Listing of elastic constant C12, formation energy and elastic constant C13 for crystals that contain cadmium

Runs with PBE in VASP 6.6.1 give the elastic constant C12, formation energy and elastic constant C13 of 12 crystals that contain cadmium shown below.

| crystal | structure | C12 (GPa) | formation energy (eV/atom) | C13 (GPa) |
|---|---|---|---|---|
| GaCd2Ni3 | P4/mmm | 108 | -0.1201 | 108 |
| Cd2TeSe | P4/mmm | 44 | -0.3456 | 34 |
| Ga2CdTe4 | I-4 | 15 | -0.3790 | 20 |
| Cd3Hg2Se2S3 | R3m | 38 | -0.4334 | 33 |
| Cd2SnSe3 | P-3m1 | 40 | -0.4715 | 42 |
| Cd2HgSe2S | I-4m2 | 28 | -0.4765 | 41 |
| BaCd2Sb2 | P-3m1 | 23 | -0.5472 | 21 |
| MgCd2Se3 | P6_3mc | 37 | -0.8292 | 31 |
| Li2CdSiSe4 | I-4 | 22 | -0.8330 | 28 |
| Mg2CdAsCl3 | P4/mmm | 23 | -1.1233 | 30 |
| Mg2CdPCl3 | P4/mmm | 24 | -1.1348 | 33 |
| Mg2ZnCdO4 | P4/mmm | 108 | -1.8281 | 106 |

A higher elastic constant C13 mostly goes with a higher elastic constant C12. Compare Cd2HgSe2S with Cd3Hg2Se2S3: the elastic constant C13 of Cd2HgSe2S is higher at 41 GPa (against 33 GPa), but its elastic constant C12 of 28 GPa is lower than the 38 GPa of Cd3Hg2Se2S3.